Logged here are 8 crystals of three elements with their maximum atomic spin moments, computed at the PBE+rVV10L level using VASP 6.6.1. The geometries used here come from an earlier relaxation with PBEsol. No calculation was needed for the mean atomic mass, which is fixed by the formula.

| crystal | structure | max. spin moment of an atom (μB) | mean atomic mass (u) |
|---|---|---|---|
| RuPbO3 | cubic perovskite | 1.04 | 71.3 |
| GaMo4Se8 | F-43m | 0.25 | 83.5 |
| SrRuS3 | Imma | 1.03 | 57.0 |
| SrRuO3 | I4/mcm | 1.23 | 47.3 |
| CaRuO3 | cubic perovskite | 1.33 | 37.8 |
| SrRuO3 | cubic perovskite | 1.25 | 47.3 |
| TiCr3O6 | R3 | 2.64 | 30.0 |
| Y3FeCu | P6_3/m | 0.80 | 77.2 |

Maximum atomic spin moment runs from 0.25 μB for GaMo4Se8 up to 2.64 μB for TiCr3O6. There is a general tendency in the table for a higher mean atomic mass to go with a smaller maximum atomic spin moment, although it does not hold for every pair. Compare RuPbO3 and SrRuS3. Although RuPbO3 has the higher mean atomic mass (71.3 u, with 57.0 u for SrRuS3), its maximum atomic spin moment is larger, at 1.04 μB against 1.03 μB. Averaged over the 5 crystals that contain oxygen, the maximum atomic spin moment is 1.50 μB. For the remainder the average is 0.69 μB.